# Maximum gap near the Fermi level and distance to the site's neighbours of point defects in crystals that contain zinc

Below are calculated values of maximum gap near the Fermi level and distance to the site's neighbours for 11 point defects in crystals that contain zinc. The calculations used r2SCAN in VASP 6.6.1.

```
crystal     crystal structure                      defect  max. gap near the Fermi level (eV)  mean distance to neighbours (Å)
ZnCd2HgTe4               P3m1  As-doped, cell of 32 atoms                               0.592                             2.54
Zn2TeS                   P3m1                      25% Al                               0.713                             2.68
ZnCd4Se5                I-4m2                       20% P                               0.929                             2.55
MgZn2CdO4                 R3m  Sn-doped, cell of 32 atoms                               0.955                             2.18
Zn2TeSe                   R3m  As-doped, cell of 28 atoms                               1.244                             2.40
Mg7ZnO8                  Cmmm                    7.14% Au                               1.308                             2.28
MgZn5O6                  C222   S-doped, cell of 24 atoms                               1.374                             2.23
Mg5ZnO6                  C2/m                      20% Cu                               1.757                             2.13
Zn6SeS5                  P3m1                    6.67% As                               2.104                             2.39
ZnS                       R3m                     6.67% B                               2.418                             1.98
Mg3ZnO4                 Pm-3m  Li-doped, cell of 32 atoms                               4.134                             2.14
```

A larger maximum gap near the Fermi level usually goes with a smaller distance to the site's neighbours here. This is a tendency, not a strict rule. Compare Zn6SeS5 with 6.67% As with Sn-doped MgZn2CdO4. The maximum gap near the Fermi level of Zn6SeS5 with 6.67% As is larger, at 2.104 eV versus 0.955 eV. Its distance to the site's neighbours, at 2.39 Å versus 2.18 Å, is larger all the same. The mean distance to the site's neighbours is 2.54 Å for the 3 crystals that contain tellurium. It is 2.23 Å for the remaining ones. The distance to the site's neighbours ranges from 1.98 Å for ZnS with 6.67% B to 2.68 Å for Zn2TeS with 25% Al.